The work function, surface energy and net spin moment per atom of films that contain gadolinium, calculated

For 9 films that contain gadolinium, the table shows work function, surface energy and net spin moment per atom. These are results of PBE calculations run in VASP 6.6.1.

| crystal | crystal structure | film | work function (eV) | surface energy (J/m²) | net moment per atom (μB) |
|---|---|---|---|---|---|
| GdPd2P2(100) | I4/mmm | 8.2 Å | 3.98 | 1.123 | 1.411 |
| GdPdRuSi2(100) | I-4m2 | 8.2 Å | 4.02 | 1.741 | 1.415 |
| GdInN2(11-20) | R-3m | 5.2 Å | 3.50 | 1.744 | 1.740 |
| GdCuAs2(100) | P4/nmm | 7.9 Å | 3.92 | 1.002 | 1.744 |
| GdTl3(111) | Cu3Au type | 5.5 Å | 3.44 | 0.541 | 1.757 |
| GdFe2Sb2(101) | I4/mmm | 7.5 Å | 4.59 | 0.520 | 2.411 |
| GdN(001) | rock salt | 5.0 Å | 2.38 | 0.797 | 3.500 |
| GdO(110) | zinc blende | 5.7 Å | 2.83 | 0.508 | 3.557 |
| GdZn(110) | CsCl type | 7.7 Å | 3.39 | 0.952 | 3.687 |

- Of the crystals listed, GdZn(110) has the largest net spin moment per atom (3.687 μB). The smallest belongs to GdPd2P2(100) (1.411 μB).
- As a rule, though with exceptions, a crystal with a higher surface energy here has a smaller net spin moment per atom.
- GdZn(110) goes against this. Its surface energy is higher than that of GdFe2Sb2(101) (0.952 J/m² against 0.520 J/m²), yet its net spin moment per atom is larger (3.687 μB against 2.411 μB).
- GdInN2(11-20) and GdPd2P2(100) give one more counter-example. With the higher surface energy of the two, 1.744 J/m² against 1.123 J/m², GdInN2(11-20) still has the larger net spin moment per atom: 1.740 μB against 1.411 μB.